This memo reports the surface energy and mean nearest-neighbour distance of 10 films that contain lead. All values were calculated with PET-OMAD-S using UPET 0.3.1.

```json
[
  {"crystal": "CdPbSeS(11-20)", "crystal structure": "R3m", "film": "8.1 Å", "surface energy (J/m²)": 0.360, "mean nearest-neighbour distance (Å)": 2.5987},
  {"crystal": "CdPbSe2(11-20)", "crystal structure": "R-3m", "film": "4.2 Å", "surface energy (J/m²)": 0.229, "mean nearest-neighbour distance (Å)": 2.6574},
  {"crystal": "SnPb4S5(100)", "crystal structure": "I4/mmm", "film": "8.5 Å", "surface energy (J/m²)": 0.329, "mean nearest-neighbour distance (Å)": 2.7158},
  {"crystal": "Pb5SeS4(100)", "crystal structure": "I4/mmm", "film": "4.2 Å", "surface energy (J/m²)": 0.260, "mean nearest-neighbour distance (Å)": 2.7268},
  {"crystal": "WPb2(0001)", "crystal structure": "P6_222", "film": "5.1 Å", "surface energy (J/m²)": 0.569, "mean nearest-neighbour distance (Å)": 2.7843},
  {"crystal": "PbSe(001)", "crystal structure": "rock salt", "film": "6.2 Å", "surface energy (J/m²)": 0.174, "mean nearest-neighbour distance (Å)": 2.7925},
  {"crystal": "Sc2ZnPb(110)", "crystal structure": "P4/mmm", "film": "9.8 Å", "surface energy (J/m²)": 0.947, "mean nearest-neighbour distance (Å)": 2.8895},
  {"crystal": "Ca2Au2Pb(100)", "crystal structure": "P4/mbm", "film": "7.8 Å", "surface energy (J/m²)": 0.774, "mean nearest-neighbour distance (Å)": 2.9430},
  {"crystal": "PbTe(100)", "crystal structure": "NiAs type", "film": "4.5 Å", "surface energy (J/m²)": 0.240, "mean nearest-neighbour distance (Å)": 3.0143},
  {"crystal": "CsPbBr3(100)", "crystal structure": "I4/mcm", "film": "12.2 Å", "surface energy (J/m²)": 0.121, "mean nearest-neighbour distance (Å)": 3.0376}
]
```

Of the crystals in the table, Sc2ZnPb(110) has the highest surface energy, at 0.947 J/m², and CsPbBr3(100) has the lowest, at 0.121 J/m². No clear relation between mean nearest-neighbour distance and surface energy is apparent in this table.

For the 4 crystals in the table that contain selenium, the mean surface energy amounts to 0.256 J/m². The remaining crystals average 0.497 J/m². For WPb2(0001) and PbSe(001), the mean nearest-neighbour distance differs only slightly (2.7843 Å against 2.7925 Å), whereas the surface energy differs markedly (0.569 J/m² against 0.174 J/m²).